Computed formation energy and volume per atom of crystals that contain vanadium

For 13 crystals that contain vanadium I computed formation energy and volume per atom at the AM05 level in SIESTA 5.4.2. The table gives the values.

| crystal | structure | formation energy (eV/atom) | volume per atom (Å³) |
|---|---|---|---|
| ZrV9 | P-6m2 | 0.36 | 14.3 |
| Zr4V4ReW3 | C2/m | -0.15 | 17.0 |
| TaVSe5 | P2/m | -0.30 | 27.3 |
| VSiGe | Fdd2 | -0.39 | 13.3 |
| Ta2V2Si7Ge | Imm2 | -0.49 | 13.7 |
| Zr2TiVSi4 | Pmm2 | -0.61 | 15.8 |
| Ti3VWC5 | R3m | -0.71 | 9.7 |
| Ti3V3Si2C4 | P3m1 | -0.78 | 11.0 |
| ScV2IN2 | P-6m2 | -0.90 | 13.7 |
| ScV2BrN2 | P-6m2 | -1.11 | 12.7 |
| ZrTi2V2N5 | Immm | -1.70 | 9.6 |
| VPO3 | R3m | -1.73 | 12.4 |
| VSn3O8 | Immm | -1.80 | 11.9 |

Of all the crystals, TaVSe5 has the largest volume per atom, at 27.3 Å³, and ZrTi2V2N5 has the smallest, at 9.6 Å³. Crystals with a higher formation energy mostly have a larger volume per atom as well. This does not hold for Ti3VWC5 and ScV2BrN2. Although Ti3VWC5 has the higher formation energy (-0.71 eV/atom against -1.11 eV/atom), its volume per atom of 9.7 Å³ is smaller than that of ScV2BrN2, 12.7 Å³. Calculations of this kind say nothing about whether each of these crystals can be made, and some exist only on paper.